The table lists the ionisation energy, electron affinity and minimum direct gap of 7 films that contain nitrogen, all calculated with rSCAN in GPAW 26.7.0. The crystal structures had been relaxed beforehand with r2SCAN.

```json
[
  {"crystal": "Al3As2N(110)", "crystal structure": "–", "film": "12 Å, N at the surface", "ionisation energy (eV)": 4.78, "electron affinity (eV)": 4.56, "minimum direct gap (eV)": 0.2},
  {"crystal": "ScAlN2(001)", "crystal structure": "–", "film": "8 Å, Sc at the surface", "ionisation energy (eV)": 2.53, "electron affinity (eV)": 1.75, "minimum direct gap (eV)": 0.8},
  {"crystal": "In2AsN(100)", "crystal structure": "Pmn2_1", "film": "7.8 Å", "ionisation energy (eV)": 5.38, "electron affinity (eV)": 4.39, "minimum direct gap (eV)": 1.0},
  {"crystal": "Al2PN(11-20)", "crystal structure": "P3m1", "film": "8.6 Å", "ionisation energy (eV)": 5.28, "electron affinity (eV)": 3.76, "minimum direct gap (eV)": 1.5},
  {"crystal": "InAlN2(001)", "crystal structure": "–", "film": "8 Å, In at the surface", "ionisation energy (eV)": 1.89, "electron affinity (eV)": 1.59, "minimum direct gap (eV)": 1.8},
  {"crystal": "GaAlN2(001)", "crystal structure": "–", "film": "8 Å, Ga at the surface", "ionisation energy (eV)": 4.43, "electron affinity (eV)": 3.15, "minimum direct gap (eV)": 3.2},
  {"crystal": "AlN(001)", "crystal structure": "rock salt", "film": "8.1 Å", "ionisation energy (eV)": 5.03, "electron affinity (eV)": 1.23, "minimum direct gap (eV)": 3.8}
]
```

The minimum direct gap and the electron affinity broadly run against each other: crystals whose minimum direct gap is larger mostly have a smaller electron affinity. A departure from this is found for Al2PN(11-20) and ScAlN2(001). Although the minimum direct gap of Al2PN(11-20) is larger (1.5 eV versus 0.8 eV), its electron affinity is larger (3.76 eV versus 1.75 eV). The largest minimum direct gap belongs to AlN(001) (3.8 eV) and the smallest to Al3As2N(110) (0.2 eV).